Each row of the table is one of 9 crystals of three elements. The columns hold density, Poisson's ratio and entropy at 298 K, and these were computed in VASP with PBEsol.

| crystal | density (g/cm³) | Poisson's ratio | entropy at 298 K (J/(K·mol of atoms)) |
|---|---|---|---|
| CdSnSe2 (R-3m) | 6.620 | 0.33 | 46.5 |
| Rb6TeSe2 (Immm) | 3.307 | 0.31 | 53.2 |
| Be3HgTe4 (P-43m) | 6.133 | 0.28 | 33.0 |
| TiInAg2 (Heusler) | 8.975 | 0.39 | 41.5 |
| LiZnCu2 (Heusler) | 6.871 | 0.37 | 31.6 |
| ZrCdAg2 (Heusler) | 9.441 | 0.36 | 42.0 |
| Cs2PtC2 (P-3m1) | 5.707 | 0.32 | 40.2 |
| Zn4Se3S (P-4m2) | 5.100 | 0.31 | 34.5 |
| KNa3Br4 (Pm-3m) | 3.092 | 0.27 | 46.1 |

The highest density in this set belongs to ZrCdAg2, and the lowest density belongs to KNa3Br4. Their values are 9.441 g/cm³ and 3.092 g/cm³. For most crystals here, the density and the Poisson's ratio change in the same direction. A higher density usually comes with a higher Poisson's ratio. Not every pair fits. Compare Be3HgTe4 (density 6.133 g/cm³, Poisson's ratio 0.28) with Rb6TeSe2 (density 3.307 g/cm³, Poisson's ratio 0.31). The density is higher for Be3HgTe4, and yet the Poisson's ratio is lower.